### Calculated density and net spin moment per atom of crystals of space group P4/mmm

For 9 crystals of space group P4/mmm, the density and net spin moment per atom given below were obtained from PBE calculations carried out in VASP.

```
crystal     density (g/cm³)  net moment per atom (μB)
MnNi5Pd6               10.1                      0.80
Al2FeBi3O9              8.8                      0.16
Mn6GaCdC2               7.6                      1.11
CoAgO2                  7.2                      0.78
MnAlRu6                10.5                      0.09
SrRuO3                  6.3                      0.00
Ba2VRuO6                6.7                      0.15
La2VCrO6                6.6                      0.49
EuBi2ClO4               7.9                      0.75
```

Within this set, the density gives no useful indication of the net spin moment per atom.